Table of ionisation energy, electron affinity and band gap for films with (111) faces that contain silicon

The table below lists the ionisation energy, electron affinity and band gap of 6 films with (111) faces that contain silicon, all calculated with PBEsol in Quantum ESPRESSO 7.5.

| crystal | crystal structure | film | ionisation energy (eV) | electron affinity (eV) | band gap (eV) |
|---|---|---|---|---|---|
| Si3F(111) | – | 9 Å, H-capped, F at the surface | 6.6 | 5.8 | 0.77 |
| Si3Cl(111) | – | 9 Å, H-capped, Cl at the surface | 5.7 | 4.8 | 0.81 |
| Si3Br(111) | – | 9 Å, H-capped, Br at the surface | 5.3 | 4.5 | 0.76 |
| Si3H(111) | – | 10 Å, H-capped, H at the surface | 4.9 | 3.8 | 1.01 |
| Si(111) | diamond | 18.8 Å, H-capped | 4.7 | 4.0 | 0.72 |
| Mg2Si(111) | antifluorite | 18.3 Å | 3.3 | 3.0 | 0.32 |

Crystals with a higher ionisation energy mostly have a larger electron affinity as well, although the trend is not strict. Si3H(111) and Si(111) break the pattern: Si3H(111) has the higher ionisation energy of the two (4.9 eV versus 4.7 eV), and still its electron affinity (3.8 eV) is smaller than that of Si(111) (4.0 eV). The ionisation energy ranges from 3.3 eV for Mg2Si(111) up to 6.6 eV for Si3F(111).